The lattice parameter a and density of crystals of the Cu3Au type

Each row of the table is one of 11 crystals of the Cu3Au type. The lattice parameter a and density are given for each. The calculations used rev-vdW-DF2 and were run in CP2K.

| crystal | a (Å) | density (g/cm³) |
|---|---|---|
| YSn3 | 4.76 | 6.9 |
| LuMg3 | 4.60 | 4.2 |
| Mg3Zn | 4.36 | 2.8 |
| YGa3 | 4.27 | 6.3 |
| Ag3Au | 4.12 | 12.4 |
| Ti3Nb | 4.11 | 5.7 |
| YPd3 | 4.10 | 9.8 |
| Ir3Pb | 4.05 | 19.6 |
| MgPd3 | 3.96 | 9.2 |
| Pt3Rh | 3.92 | 18.9 |
| PtRh3 | 3.86 | 14.6 |

- Start with the extremes. YSn3 has the largest lattice parameter a in the table, at 4.76 Å. PtRh3 has the smallest, at 3.86 Å.
- A rough rule holds in this set. A higher density tends to come with a smaller lattice parameter a. Treat it as a tendency only.
- Here is a case that breaks the rule. YSn3 has a density of 6.9 g/cm³, Mg3Zn one of 2.8 g/cm³. So the density is higher for YSn3. Its lattice parameter a is 4.76 Å, though, and that is larger than 4.36 Å for Mg3Zn.
- Split the table in two. The 3 crystals that contain yttrium have a mean lattice parameter a of 4.38 Å. The others have a mean of 4.12 Å.